Computed volume per atom, lattice parameter c and density of states near the Fermi level of selected crystals of space group P4_2/mnm

Listed are 11 crystals of space group P4_2/mnm together with their volume per atom, lattice parameter c and density of states near the Fermi level. The values were calculated in VASP with PBEsol.

| crystal | volume per atom (Å³) | c (Å) | DOS within 0.2 eV of the Fermi level (states/eV per atom) |
|---|---|---|---|
| WSe2 | 20.93 | 3.31 | 0.616 |
| Be | 7.96 | 2.27 | 0.078 |
| RuO2 | 10.29 | 3.09 | 0.583 |
| VO2 | 9.64 | 2.81 | 0.507 |
| TiSe2 | 21.89 | 3.47 | 0.216 |
| TaO2 | 11.68 | 2.85 | 0.406 |
| MnO2 | 9.04 | 2.83 | 0.245 |
| TcO2 | 10.37 | 2.72 | 0.622 |
| BiO2 | 15.36 | 3.53 | 0.379 |
| NbO2 | 11.64 | 2.89 | 0.496 |
| FeF2 | 11.83 | 3.30 | 0.508 |

The values of the density of states near the Fermi level and of the volume per atom appear largely unrelated in the present selection. For VO2 0.507 states/eV per atom, NbO2 0.496 states/eV per atom, TaO2 0.406 states/eV per atom, which differ only by one element moving down a group of the periodic table, the density of states near the Fermi level is smaller at each successive step. WSe2 and TcO2 have nearly the same density of states near the Fermi level, 0.616 states/eV per atom and 0.622 states/eV per atom, yet differ clearly in volume per atom, with 20.93 Å³ against 10.37 Å³. With 0.622 states/eV per atom, TcO2 shows the highest density of states near the Fermi level of the set, while Be, with 0.078 states/eV per atom, shows the lowest.